**Data on crystals that contain gallium: volume per atom, formation energy and density**

The values in this table are calculated volume per atom, formation energy and density for 17 crystals that contain gallium, obtained with r2SCAN as implemented in VASP 6.6.1.

```
crystal               structure  volume per atom (Å³)  formation energy (eV/atom)  density (g/cm³)
PrGaO3         cubic perovskite                  11.4                       -2.86              7.5
ZrGa5Co                  P4/mmm                  15.9                       -0.43              7.5
AlGa2Ag3O6                 C2/m                  11.7                       -1.71              6.9
GaIn3Sb4                  Pm-3m                  27.2                        0.01              6.9
MnGa2                    P4/mmm                  16.3                       -0.16              6.6
GaIn2Te2Se                 Immm                  27.1                       -0.37              6.5
AlGa3Bi3P                  Pmm2                  28.7                       -0.09              6.5
AlGaIn4Bi4P2               C222                  31.8                       -0.10              6.3
GaInCu2O4                  Imm2                  12.3                       -1.41              6.3
YGa2N3                   P2_1/m                  13.0                       -0.78              5.7
Ga4InSb3P2                 Imm2                  26.3                       -0.27              5.2
AlGaIn2As4                  R3m                  25.6                       -0.44              5.1
Al3Ga2InN6                 P31m                  11.5                       -1.05              5.0
Sc2GaInN4                 P-42m                  14.0                       -1.08              4.9
Mg4Ga2Ag2Se7S                Pm                  25.1                       -1.02              4.3
GaIn2B2P5                   R3m                  18.8                       -0.04              4.2
Al2GaAsP2                  Imm2                  21.2                       -0.63              3.4
```

The volume per atom and the density show no clear relation in this table. Dividing the mean atomic mass (in u) by the volume per atom (in Å³) and multiplying by 1.6605 gives the density in g/cm³. Splitting the table gives a mean density of 6.9 g/cm³ for the 3 crystals that contain oxygen and 5.6 g/cm³ for all others.